**Work function, mean nearest-neighbour distance and surface energy for a set of films that contain molybdenum**

This table gives calculated values of the work function, mean nearest-neighbour distance and surface energy for 8 films that contain molybdenum. The calculations used LDA as implemented in the unnamed code.

| crystal | crystal structure | film | work function (eV) | mean nearest-neighbour distance (Å) | surface energy (J/m²) |
|---|---|---|---|---|---|
| VMoN2(11-20) | P6_3/mmc | 6.9 Å | 4.24 | 1.9891 | 3.1 |
| WMo2C3(11-20) | P-6m2 | 8.6 Å | 4.71 | 2.1055 | 4.1 |
| Co2MoB4(001) | Immm | 12.3 Å | 5.39 | 1.9065 | 2.9 |
| Al6CuIrMo(100) | I4mm | 8.0 Å | 4.57 | 2.4659 | 1.5 |
| WMoN2(11-20) | P3m1 | 5.8 Å | 4.43 | 1.9342 | 1.8 |
| MoN(11-20) | P6_3/mmc | 7.0 Å | 4.53 | 2.0742 | 2.9 |
| WMoSi4(100) | Cmmm | 11.2 Å | 4.51 | 2.5236 | 2.6 |
| Ru3Mo(0001) | P6_3/mmc | 10.7 Å | 5.00 | 2.5675 | 2.9 |

Of the crystals in the table, WMo2C3(11-20) has the highest surface energy at 4.1 J/m², and Al6CuIrMo(100) has the lowest, at 1.5 J/m². There is no obvious connection here between the work function and the surface energy. The work function does not settle the surface energy, as Al6CuIrMo(100) and MoN(11-20) show. Their work function is close (4.57 eV against 4.53 eV), while their surface energy is 1.5 J/m² against 2.9 J/m².